# Calculated transverse speed of sound and elastic constant C44 of crystals that contain selenium

We calculated the transverse speed of sound and elastic constant C44 of 15 crystals that contain selenium with LDA in GPAW 26.7.0, and the table summarizes the results.

```
crystal               transverse speed of sound (km/s)  C44 (GPa)
TiSiSe (P4/nmm)                                   4.20     102.16
Mg3ZnSe4 (P4/mmm)                                 3.10      45.96
NaNbSeS (P-6m2)                                   3.15      44.33
GeSe (rock salt)                                  2.94      33.25
Li2Se (antifluorite)                              3.06      30.37
AlInCdSe4 (I-4)                                   1.96      28.22
LiGaSe2 (I-42d)                                   2.01      27.17
NaCuSe (P4/nmm)                                   2.16      22.94
NaLiSe (P4/nmm)                                   2.64      21.98
ZnHgSeS (P3m1)                                    1.77      19.22
AlTlSe2 (I4/mcm)                                  1.70      18.26
Pb2SeS (P4/mmm)                                   2.01      18.15
GaTlSe2 (I4/mcm)                                  1.59      17.82
Cd2SeS (R3m)                                      1.79      15.00
Na3PSe4 (I-43m)                                   1.47       5.83
```

The elastic constant C44 and the transverse speed of sound tend to go together in this table: a higher elastic constant C44 usually comes with a higher transverse speed of sound. The trend does not hold for AlInCdSe4 and NaLiSe. The elastic constant C44 is 28.22 GPa for AlInCdSe4 and 21.98 GPa for NaLiSe, while the transverse speed of sound is 1.96 km/s and 2.64 km/s respectively, so the transverse speed of sound of AlInCdSe4 is lower. TiSiSe has the highest transverse speed of sound in the table (4.20 km/s), and Na3PSe4 the lowest (1.47 km/s).